### Computed values of elastic constant C33, elastic constant C13 and formation energy for crystals that contain magnesium

Calculations with PW91, run in SIESTA 5.4.2, provide the elastic constant C33, elastic constant C13 and formation energy of the 11 crystals that contain magnesium listed below. Whether each of these crystals can actually be made is not settled by such calculations, and some are known only on paper.

```
crystal             C33 (GPa)  C13 (GPa)  formation energy (eV/atom)
Mg2ZnCdO4 (P4mm)          184         99                      -1.989
MgHg2N2 (P-3m1)           165         92                       0.302
MgZn2N2 (P-3m1)           175         82                      -0.413
MgSnN2 (P3m1)             191         62                      -0.377
MgGeN2 (P3m1)             260         54                      -0.500
Mg3P2 (P-3m1)             100         31                      -0.688
Mg3TeSeS (P3m1)            72         28                      -1.199
Mg2CdSb2 (P-3m1)           67         26                      -0.208
MgCdAsCl (P-6m2)          106         20                      -0.735
KMgBi (P4/nmm)             32         11                      -0.548
Li2MgPb (P6_3/mmc)         56          0                      -0.239
```

Knowing the elastic constant C33 of a crystal in the table gives little indication of its formation energy. The formation energy ranges from -1.989 eV/atom for Mg2ZnCdO4 to 0.302 eV/atom for MgHg2N2. The 4 crystals that contain nitrogen have a mean formation energy of -0.247 eV/atom, compared with -0.801 eV/atom for the others.